Computed volume per atom and shear modulus for crystals of four elements

This table lists 16 crystals of four elements. For each one it gives the volume per atom and shear modulus. All values were calculated with MACE-MPA-0 in MACE 0.3.16.

| crystal | volume per atom (Å³) | shear modulus (GPa) |
|---|---|---|
| Ga2Ag2TeSe3 (Fmm2) | 27.13 | 13.5 |
| Ga3Fe3N4Cl4 (Imm2) | 15.16 | 21.4 |
| BaCaAl2Ga6 (C222) | 21.89 | 21.7 |
| GaIn2AsP2 (P3m1) | 25.73 | 27.1 |
| BaSr2PbO (P4/mmm) | 30.13 | 28.2 |
| Mg4Cu4AsP3 (P-43m) | 16.72 | 29.4 |
| La8Se3S5O4 (P1) | 23.49 | 30.2 |
| KZr2BiO6 (C2/m) | 18.93 | 30.8 |
| Ga3AsPN (P3m1) | 18.71 | 34.2 |
| BaNi2AsP (P4mm) | 19.34 | 41.1 |
| CaBiAsO6 (P312) | 13.62 | 47.4 |
| SrNb2SnO6 (P4/mmm) | 13.70 | 50.9 |
| Zn3Al2SnO8 (Cm) | 11.13 | 59.3 |
| Na2Al3AgO6 (C2/c) | 10.27 | 69.0 |
| SrCaZr2O6 (Cmmm) | 14.06 | 85.8 |
| Ta2NbCo12W (I4/mmm) | 12.07 | 124.5 |

For the shear modulus, the two ends are Ta2NbCo12W at 124.5 GPa and Ga2Ag2TeSe3 at 13.5 GPa. Put the shear modulus next to the volume per atom. Mostly, when one goes up, the other goes down.

The trend isn't perfect. Compare La8Se3S5O4 with Ga3Fe3N4Cl4. Shear modulus: 30.2 GPa and 21.4 GPa. Volume per atom: 23.49 Å³ and 15.16 Å³. So La8Se3S5O4 has the higher shear modulus, but its volume per atom is larger. Split the table. The 5 crystals that contain gallium have a mean shear modulus of 23.6 GPa. The others have 54.2 GPa.